# The effective electron mass, minimum direct gap and effective hole mass of crystals of three elements

Using SIESTA 5.4.2 with vdW-DF, the effective electron mass, minimum direct gap and effective hole mass were calculated for 7 crystals of three elements, and the results are gathered in the table. The geometries were taken from an earlier relaxation carried out with PBE+D3(BJ). Note on the columns: the mean atomic mass is derived from the formula, not from the calculations.

| crystal | mean atomic mass (u) | electron mass (mₑ) | minimum direct gap (eV) | hole mass (mₑ) |
|---|---|---|---|---|
| MgSn3O4 (Amm2) | 55.6 | 0.320 | 2.11 | 0.94 |
| ZnSn5O6 (Pmm2) | 62.9 | 0.437 | 1.60 | 1.00 |
| CaB2I8 (P-3m1) | 97.9 | 0.378 | 1.43 | 1.16 |
| WMoSe4 (P-6m2) | 99.3 | 0.549 | 1.34 | 0.87 |
| CdSn5O6 (Cm) | 66.8 | 0.449 | 1.33 | 1.15 |
| AlInO3 (R3m) | 38.0 | 0.220 | 0.90 | 2.57 |
| ZnB2I8 (P-3m1) | 100.2 | 0.572 | 0.45 | 1.23 |

The effective hole mass spans from 0.87 mₑ for WMoSe4 up to 2.57 mₑ for AlInO3. There is a general trend for the effective hole mass to be smaller where the minimum direct gap is larger. ZnSn5O6 does not fit this tendency: its minimum direct gap is larger than that of WMoSe4 (1.60 eV against 1.34 eV), yet its effective hole mass is larger (1.00 mₑ against 0.87 mₑ).